# Net spin moment per atom, density of states near the Fermi level, degree of spin polarisation near the Fermi level and Fermi velocity of crystals of space group R-3m

For 13 crystals of space group R-3m, the net spin moment per atom, density of states near the Fermi level, degree of spin polarisation near the Fermi level and Fermi velocity were calculated with LDA using FLEUR, and the results are collected below. The structures used here come from an earlier relaxation with PBEsol.

```
crystal,net moment per atom (μB),DOS within 0.2 eV of the Fermi level (states/eV per atom),degree of spin polarisation (%),mean Fermi velocity (×10⁵ m/s)
NaVS2,0.5,1.12,85.96,1.0
Fe2PI,0.4,1.05,23.95,2.0
CoNiCu2,0.4,1.03,51.28,2.9
KDyTe2,1.2,4.25,97.91,0.2
FePd,1.6,0.86,65.54,3.8
NiAg,0.1,1.00,42.57,3.2
FeNi3,1.0,1.37,48.59,2.5
CoPd,1.1,1.12,73.04,3.5
CoPt,1.0,1.06,61.33,4.0
AlCoAg2,0.4,0.83,60.74,3.2
NiRh,0.1,1.99,5.44,2.9
CoNi,1.1,1.10,69.01,3.4
CoNi3,0.8,1.26,72.00,2.9
```

- A higher degree of spin polarisation near the Fermi level tends to come with a larger net spin moment per atom in this table.
- NaVS2 and FePd go against this: NaVS2 has a degree of spin polarisation near the Fermi level of 85.96 % and FePd one of 65.54 %, but the net spin moment per atom is 0.5 μB for NaVS2 and 1.6 μB for FePd, so that of NaVS2 is smaller.
- AlCoAg2 and FeNi3 are a further exception. AlCoAg2 has the higher degree of spin polarisation near the Fermi level (60.74 % against 48.59 %), yet its net spin moment per atom is smaller (0.4 μB against 1.0 μB).